## Comparison of nitrogen-doped crystals by calculated gap between filled and empty levels and substitution energy

The gap between filled and empty levels and substitution energy of 6 nitrogen-doped crystals are listed in the table below. All values were calculated with PBEsol in ABINIT 10.8.3.

| crystal | crystal structure | defect | gap between filled and empty levels (eV) | substitution energy (eV) |
|---|---|---|---|---|
| AlGaO3 | R3 | N-doped, cell of 40 atoms | 0.962 | 4.997 |
| TaNbO5 | Pmc2_1 | N-doped, cell of 28 atoms | 0.693 | 4.376 |
| SnSiO4 | Cmmm | N-doped, cell of 24 atoms | 0.469 | 4.474 |
| C | I4_1/amd | N-doped, −1% biaxial strain in the (001) plane, cell of 32 atoms | 0.000 | 4.157 |
| Si5Ge | P2/m | N-doped, cell of 24 atoms | 0.000 | 0.769 |
| SiC | P3m1 | N-doped, cell of 40 atoms | 0.000 | -0.685 |

In most cases, the substitution energy is higher where the gap between filled and empty levels is larger. An exception to this tendency is provided by N-doped TaNbO5 and N-doped SnSiO4: N-doped TaNbO5 has the larger gap between filled and empty levels of the two (0.693 eV against 0.469 eV), yet its substitution energy (4.376 eV) is lower than that of N-doped SnSiO4 (4.474 eV). Values of the substitution energy range from -0.685 eV for N-doped SiC to 4.997 eV for N-doped AlGaO3. The energies reported are those of neutral defects, for which atoms are exchanged with the pure elements.